Table of minimum direct gap and formation energy: crystals that contain bismuth

Each of the 12 crystals that contain bismuth below was calculated with PBE+D4 in CP2K, and the table gives the resulting minimum direct gap and formation energy.

```
crystal             minimum direct gap (eV)  formation energy (eV/atom)
Cu2BiSbS4 (P2_1/m)                    0.762                      −0.351
AuBiCl4 (C2/m)                        1.098                      −0.661
Cu2BiSbO4 (P2_1/m)                    0.562                      −0.679
CuBiCl4 (C2/m)                        0.705                      −0.790
AgBiCl4 (C2/m)                        1.694                      −0.890
KBiS2 (R-3m)                          1.794                      −0.908
Bi2SeO2 (I4/mmm)                      1.486                      −1.064
BiAsO4 (P2_1/c)                       3.167                      −1.171
RbKBi2O4 (C2)                         1.749                      −1.343
KBiO2 (R-3m)                          1.707                      −1.356
K2NaBiF6 (P4/mmm)                     3.316                      −2.574
Rb2NaBiF6 (P4/mmm)                    3.270                      −2.588
```

Sorting by minimum direct gap roughly sorts by formation energy as well, but in the opposite direction. One case against the tendency: Cu2BiSbS4 has a minimum direct gap of 0.762 eV and Cu2BiSbO4 one of 0.562 eV, but the formation energy of Cu2BiSbS4 (−0.351 eV/atom) is higher than that of Cu2BiSbO4 (−0.679 eV/atom). AuBiCl4 and CuBiCl4 likewise do not follow the pattern. AuBiCl4 has a larger minimum direct gap than CuBiCl4 (1.098 eV and 0.705 eV), while its formation energy is higher, at −0.661 eV/atom for AuBiCl4 and −0.790 eV/atom for CuBiCl4. The highest formation energy in the set belongs to Cu2BiSbS4 at −0.351 eV/atom, the lowest to Rb2NaBiF6 at −2.588 eV/atom.